## Crystals of space group P3_121, band gaps

The 6 crystals of space group P3_121 in the table are listed with their band gaps. These were obtained from calculations with PBE in VASP. The structures used here are those relaxed with PBEsol. The mean atomic mass is not a calculated result. It follows from the formula.

| crystal | band gap (eV) | mean atomic mass (u) |
|---|---|---|
| CdF2 | 2.253 | 50.1 |
| TiO2 | 3.404 | 26.6 |
| SiO2 | 5.826 | 20.0 |
| In2O3 | 0.369 | 55.5 |
| BeF2 | 8.398 | 15.7 |
| CdTe | 0.190 | 120.0 |

The order by the band gap is the exact reverse of the order by the mean atomic mass. The largest band gap belongs to BeF2 (8.398 eV), the smallest band gap to CdTe (0.190 eV).